For 12 crystals that contain mercury, the table gives the effective electron mass, mean nearest-neighbour distance and minimum direct gap that CP2K yields at the PBEsol level.

| crystal | electron mass (mₑ) | mean nearest-neighbour distance (Å) | minimum direct gap (eV) |
|---|---|---|---|
| Hg2As3I (C2/c) | 0.118 | 2.639 | 0.64 |
| KHgTe (C2/m) | 0.162 | 3.060 | 0.48 |
| Zn2Cd2HgS5 (R3m) | 0.089 | 2.412 | 0.57 |
| Zn2CdHgS4 (P3m1) | 0.094 | 2.383 | 0.59 |
| HgSiH2O4 (Pmc2_1) | 0.297 | 1.404 | 0.73 |
| KHgSe (C2/m) | 0.233 | 2.937 | 0.74 |
| KYHg2Cl8 (Cm) | 0.818 | 2.547 | 2.03 |
| Zn3HgS4 (P3m1) | 0.114 | 2.348 | 0.73 |
| CaHgC2O6 (R-3) | 0.866 | 1.513 | 2.85 |
| Ba2CdHgTe4 (Pmn2_1) | 0.165 | 2.947 | 0.88 |
| Ba2CdHgSe4 (Pmn2_1) | 0.176 | 2.785 | 0.90 |
| Ba2CdHgS4 (Pmn2_1) | 0.257 | 2.664 | 1.33 |

The minimum direct gap ranges from 0.48 eV for KHgTe to 2.85 eV for CaHgC2O6. Where the minimum direct gap is larger, the effective electron mass is usually larger too. An exception is Ba2CdHgSe4, whose minimum direct gap of 0.90 eV is larger than that of HgSiH2O4 (0.73 eV), while its effective electron mass, 0.176 mₑ, is smaller than that of HgSiH2O4, 0.297 mₑ. Along the series Ba2CdHgS4 1.33 eV, Ba2CdHgSe4 0.90 eV, Ba2CdHgTe4 0.88 eV, the minimum direct gap falls at each step down the group.